Results for crystals that contain selenium: maximum zone-centre phonon frequency without LO shift, mean nearest-neighbour distance and formation energy

We ran LDA calculations in VASP for 13 crystals that contain selenium, and the table gives their maximum zone-centre phonon frequency without LO shift, mean nearest-neighbour distance and formation energy. Mean atomic masses are listed for reference. They follow from the formula alone.

| crystal | structure | max. phonon at Γ, no LO shift (cm⁻¹) | mean nearest-neighbour distance (Å) | formation energy (eV/atom) | mean atomic mass (u) |
|---|---|---|---|---|---|
| Sb4Te5Se | C2/m | 172.8 | 2.991 | -0.1449 | 120 |
| In2TeSe | R3m | 212.0 | 2.716 | -0.3590 | 109 |
| Hg3Te2Se | P3m1 | 167.3 | 2.714 | -0.1437 | 156 |
| ZrSe2 | CdI2 type | 252.9 | 2.661 | -1.3471 | 83 |
| InSe | P6_3/mmc | 229.0 | 2.623 | -0.4743 | 97 |
| CdHgSeS | R3m | 259.7 | 2.545 | -0.3944 | 106 |
| In4SeS5 | C2 | 336.2 | 2.544 | -0.6297 | 70 |
| AlCd2AuSe4 | I-42m | 343.9 | 2.469 | -0.4905 | 96 |
| Zn2TeSe | P3m1 | 220.9 | 2.465 | -0.4927 | 84 |
| Mg2SeS | P3m1 | 340.4 | 2.456 | -1.3724 | 40 |
| MoSeS | P-6m2 | 461.4 | 2.445 | -0.8991 | 69 |
| Al2SeS | R3m | 474.0 | 2.368 | -0.8090 | 41 |
| NaAlSeS | R3m | 589.2 | 2.318 | -0.9643 | 40 |

Hg3Te2Se tops the table in formation energy with -0.1437 eV/atom, while Mg2SeS comes last with -1.3724 eV/atom. There is a tendency for the formation energy to be higher in crystals whose mean atomic mass is higher. ZrSe2 and Al2SeS go against this. The mean atomic mass is 83 u for ZrSe2 and 41 u for Al2SeS, while the formation energy is -1.3471 eV/atom for ZrSe2 and -0.8090 eV/atom for Al2SeS, so ZrSe2 has the lower formation energy despite its higher mean atomic mass. Averaged over the 4 crystals that contain tellurium, the formation energy is -0.2851 eV/atom, against -0.8201 eV/atom for the rest. With a mean atomic mass of 83 u for ZrSe2 and 84 u for Zn2TeSe, the two are close in mean atomic mass. Their formation energies, -1.3471 eV/atom and -0.4927 eV/atom, are clearly apart.